For 14 crystals of space group C2/m, the formation energy, maximum zone-centre phonon frequency without LO shift and minimum optical phonon frequency were calculated with PBEsol. The calculations were done in VASP 6.6.1. The table shows the results. The calculations did not produce the mean atomic mass. It was worked out from the formula.

| crystal | formation energy (eV/atom) | max. phonon at Γ, no LO shift (cm⁻¹) | mean atomic mass (u) | min. optical phonon at Γ (cm⁻¹) |
|---|---|---|---|---|
| In2Cd | 0.03 | 110.71 | 114.02 | 29.8 |
| Ba2LaVO6 | −2.93 | 745.74 | 56.05 | 41.9 |
| BaSn2PbS4 | −0.88 | 229.44 | 88.77 | 49.1 |
| LiAsSe2 | −0.55 | 262.89 | 59.95 | 67.3 |
| Ag2Pt3 | 0.05 | 193.89 | 160.20 | 96.3 |
| MgAs2O6 | −1.53 | 937.54 | 30.02 | 96.9 |
| SrZrC4 | 0.02 | 1618.71 | 37.81 | 106.4 |
| NaLiS2 | −0.87 | 463.00 | 23.51 | 117.5 |
| WAs2 | −0.12 | 297.95 | 111.23 | 117.6 |
| YScInN3 | −1.23 | 558.98 | 48.45 | 119.6 |
| TaAs2 | −0.52 | 280.47 | 110.26 | 124.0 |
| Sc5GaN6 | −1.74 | 642.73 | 31.55 | 129.7 |
| YSc4InN6 | −1.64 | 613.18 | 38.97 | 133.6 |
| NaLiAl2O4 | −2.71 | 686.96 | 18.49 | 180.6 |

Crystals with a higher formation energy tend to have a higher mean atomic mass as well. This is a general trend and not a strict rule. Comparing NaLiS2 and Ba2LaVO6 shows an exception. The formation energy is higher for NaLiS2 (−0.87 eV/atom) than for Ba2LaVO6 (−2.93 eV/atom). The mean atomic mass, however, is lower for NaLiS2 (23.51 u) than for Ba2LaVO6 (56.05 u). Another case is SrZrC4 compared with BaSn2PbS4. Here SrZrC4 has 0.02 eV/atom for the formation energy and BaSn2PbS4 has −0.88 eV/atom. For the mean atomic mass, the value of SrZrC4 is 37.81 u and that of BaSn2PbS4 is 88.77 u. This means that SrZrC4 has the higher formation energy but a lower mean atomic mass.